### Computed distance to the site's neighbours and change in volume per atom across point defects in crystals that contain gallium

This section collects distance to the site's neighbours and change in volume per atom for 7 point defects in crystals that contain gallium. The values are results of PBEsol+D3(BJ) calculations carried out with SIESTA.

```
crystal      crystal structure                                             defect  mean distance to neighbours (Å)  change in volume (%)
GaInSe2                 Pmn2_1                                             25% Pb                           2.8873                  0.96
GaInSb2                   P3m1                                           5.56% Te                           2.8273                  1.14
GaInTeSe                   R3m  14.3% I, −1.5% biaxial strain in the (0001) plane                           2.8196                  0.22
AlGa2Sb2As              Cmc2_1                                             25% Te                           2.7237                  1.43
Ga2AsN                    P3m1                                             25% Ge                           2.4105                 −1.01
AlGa3InAs5                Imm2                                             10% Si                           2.3957                 −0.38
Al3Ga4SbAs6              I-4m2                                            8.33% C                           2.0170                 −4.44
```

There is a general tendency for the change in volume per atom to be larger in crystals whose distance to the site's neighbours is larger. Against this trend, GaInSe2 with 25% Pb has a larger distance to the site's neighbours than AlGa2Sb2As with 25% Te (2.8873 Å versus 2.7237 Å), and still the change in volume per atom of GaInSe2 with 25% Pb is smaller: 0.96 % against 1.43 %. The largest change in volume per atom in the table belongs to AlGa2Sb2As with 25% Te, at 1.43 %, and the smallest to Al3Ga4SbAs6 with 8.33% C, at −4.44 %.